For 6 films with (010) faces that contain arsenic, we collect here the mean nearest-neighbour distance, electron affinity and surface energy as calculated with PBE using CP2K.

```
crystal,crystal structure,film,mean nearest-neighbour distance (Å),electron affinity (eV),surface energy (J/m²)
Ta2AsP(010),Imm2,3.4 Å,2.462,4.819,1.782
In3Sb2As(010),Imm2,20.3 Å,2.754,4.487,0.351
ZnSnAsP(010),Cc,12.3 Å,2.457,4.384,0.590
In3SbAsP(010),Imm2,6.6 Å,2.676,4.342,0.453
GaInSbAs(010),Pmm2,11.0 Å,2.644,4.160,0.396
Ga3As2P(010),Imm2,11.8 Å,2.421,3.805,0.576
```

There is a general trend for the mean nearest-neighbour distance to be smaller where the surface energy is higher. Ta2AsP(010) does not fit this tendency: its surface energy is higher than that of Ga3As2P(010) (1.782 J/m² against 0.576 J/m²), yet its mean nearest-neighbour distance is larger (2.462 Å against 2.421 Å). Of the crystals in the table, 3 contain indium. Their mean surface energy is 0.400 J/m², against 0.983 J/m² for the others.